**Crystals of two elements: volume per atom, Drude plasma energy, density and product of resistivity and mean free path**

For 21 crystals of two elements, the volume per atom, Drude plasma energy, density and product of resistivity and mean free path given below were obtained from PBEsol calculations carried out in VASP.

```
crystal           volume per atom (Å³)  Drude plasma energy (eV)  density (g/cm³)  resistivity × mean free path (×10⁻¹⁶ Ω m²)
PtRh3 (I4/mmm)                    13.9                     8.961             15.1                                         3.5
GaRu (CsCl type)                  13.4                     7.527             10.6                                         5.7
MgAl (Fd-3m)                      19.0                    10.211              2.2                                         6.3
WB2 (R-3m)                         9.1                     6.732             12.5                                         8.2
PtGe (NiAs type)                  16.9                     7.420             13.1                                         8.3
InAg3 (I4/mmm)                    17.7                     8.650             10.3                                         8.8
Cu2Pt (Immm)                      12.7                     6.234             14.0                                         9.0
V2Pd (P4/nmm)                     13.5                     4.553              8.5                                         9.1
Cu3Ge (I4/mmm)                    12.3                     7.149              8.9                                         9.3
Zn5Be (R32)                       13.1                     8.506              7.1                                        10.0
Ti2In (I4/mmm)                    18.1                     3.993              6.4                                        10.2
LiPt5 (P6/mmm)                    17.2                     5.064             15.8                                        10.3
ScAg (CsCl type)                  19.4                     4.976              6.5                                        10.3
TiGe2 (I4/mmm)                    16.7                     5.184              6.4                                        10.7
RuO2 (rutile)                     10.3                     3.650              7.2                                        11.6
IrO2 (rutile)                     10.6                     3.888             11.7                                        12.1
CaPb (P4/mmm)                     28.7                     6.252              7.2                                        14.2
Li3In2 (R-3m)                     18.4                     5.434              4.5                                        16.8
ZnBe2 (C2/c)                       9.9                     5.265              4.6                                        22.3
WP2 (C2/m)                        14.4                     2.861              9.4                                        27.2
SrCa (Pmmm)                       45.9                     2.030              2.3                                        34.3
```

A larger product of resistivity and mean free path is, for most entries, accompanied by a lower Drude plasma energy. One exception concerns CaPb and V2Pd. The product of resistivity and mean free path is larger for CaPb (14.2 ×10⁻¹⁶ Ω m²) than for V2Pd (9.1 ×10⁻¹⁶ Ω m²), whereas the Drude plasma energy is higher for CaPb (6.252 eV) than for V2Pd (4.553 eV). A further deviation concerns Li3In2. Its product of resistivity and mean free path is larger than that of Ti2In (16.8 ×10⁻¹⁶ Ω m² against 10.2 ×10⁻¹⁶ Ω m²), but its Drude plasma energy is nevertheless higher, at 5.434 eV compared with 3.993 eV for Ti2In. Although the product of resistivity and mean free path of Zn5Be, 10.0 ×10⁻¹⁶ Ω m², is almost equal to that of Ti2In, 10.2 ×10⁻¹⁶ Ω m², their Drude plasma energies differ clearly, at 8.506 eV and 3.993 eV.